The table below lists the minimum direct gap, mean nearest-neighbour distance and ionisation energy of 9 films with (100) faces, all calculated with PBEsol in the unnamed code.

| crystal | crystal structure | film | minimum direct gap (eV) | mean nearest-neighbour distance (Å) | ionisation energy (eV) |
|---|---|---|---|---|---|
| Cs2NF(100) | – | 7 Å, Cs at the surface | 0.7 | 2.5487 | 4.1 |
| AlIn2Sb2As(100) | Imm2 | 8.8 Å | 0.9 | 2.5867 | 4.7 |
| AlIn2SbP2(100) | Imm2 | 10.5 Å | 0.9 | 2.4967 | 4.9 |
| AlGaAg2As2I2(100) | C2 | 12.3 Å | 1.0 | 2.5000 | 5.0 |
| In2CuAgS4(100) | I-4 | 11.2 Å | 1.1 | 2.3198 | 5.1 |
| SrCu2SiS4(100) | I-42m | 15.3 Å | 1.4 | 2.2702 | 4.8 |
| BaCaCu2O3(100) | – | 13 Å, Ca at the surface | 1.6 | 1.9487 | 4.0 |
| Pb3O4(100) | Pbam | 6.8 Å | 1.8 | 2.2167 | 6.2 |
| LiGeBO4(100) | I-4 | 9.0 Å | 3.5 | 1.5678 | 7.2 |

On the whole, mean nearest-neighbour distance goes down as minimum direct gap goes up: where the minimum direct gap is larger, the mean nearest-neighbour distance tends to be smaller. Compare AlIn2Sb2As(100) and Cs2NF(100): AlIn2Sb2As(100) has a minimum direct gap of 0.9 eV and Cs2NF(100) one of 0.7 eV, so AlIn2Sb2As(100) has the larger minimum direct gap. Its mean nearest-neighbour distance is larger, though: 2.5867 Å for AlIn2Sb2As(100), 2.5487 Å for Cs2NF(100). Of all the crystals here, LiGeBO4(100) has the smallest mean nearest-neighbour distance, 1.5678 Å, and AlIn2Sb2As(100) the largest, 2.5867 Å.